Table of birefringence, elastic constant C13 and Debye temperature for crystals of space group P3m1 that contain oxygen

For 10 crystals of space group P3m1 that contain oxygen, the birefringence, elastic constant C13 and Debye temperature were calculated at the PBEsol level using VASP 6.6.1. The results are collected in the following table. Whether every crystal in the list can be made is not decided by such calculations. Some of them are purely hypothetical.

```
crystal     birefringence, extraordinary less ordinary index  C13 (GPa)  elastic Debye temperature (K)
ScInO3                                                 -0.10        100                            390
YAlO3                                                  -0.08         65                            401
LuScO3                                                 -0.07        117                            338
Zr2HfPb3O9                                             -0.05         86                            356
LaYO3                                                  -0.04         90                            347
MgZnO2                                                 -0.03        101                            468
MgBeO2                                                 -0.01        102                            683
Mg4SiGeO8                                               0.05         64                            641
Mg4TiSiO8                                               0.06         69                            623
Mg4SiSnO8                                               0.06         62                            477
```

As a rule, though not without exception, a crystal with a higher birefringence also has a higher Debye temperature. Compare LaYO3 and YAlO3: the birefringence is -0.04 for LaYO3 and -0.08 for YAlO3, so LaYO3 has the higher birefringence. Its Debye temperature, however, is lower: 347 K against 401 K. Likewise, Mg4SiSnO8 has a higher birefringence than MgBeO2, 0.06 against -0.01, while the Debye temperature of Mg4SiSnO8 is lower than that of MgBeO2, 477 K against 683 K. The Debye temperature is highest for MgBeO2 and lowest for LuScO3, at 683 K and 338 K respectively.